For 12 crystals that contain selenium, the refractive index at 193 nm and extinction coefficient at 589 nm given below were calculated with PBEsol in VASP. The column of mean atomic mass is fixed by the composition and does not depend on the calculations.

```
crystal,mean atomic mass (u),refractive index at 193 nm,extinction coefficient at 589 nm
AlGaAg2Se4 (I-4),79,1.84,0.510
Zr2Zn2Cu3AgSe8 (C2),78,1.90,1.409
Zr2Zn2CuAg3Se8 (C2),83,1.94,1.107
MgAg2SnSe4 (I-4),84,1.91,0.898
MgAg2GeSe4 (I-4),79,1.88,0.990
ZrZnCuAgSe4 (I-4),80,1.93,1.304
TiSe2 (Pbcn),69,1.20,2.806
AlGaCu2Se4 (I-4),67,2.23,1.188
AlGaAu2Se4 (I-4),101,2.14,1.385
AlGa3Te2Se2S2 (P1),71,1.88,0.235
CdSnSe (Cmme),103,0.73,4.941
Cu2HgSnSe4 (I-4),95,1.88,1.511
```

Among these crystals, the refractive index at 193 nm is highest for AlGaCu2Se4 (2.23) and lowest for CdSnSe (0.73). Between the refractive index at 193 nm and the extinction coefficient at 589 nm of these crystals there is no clear connection.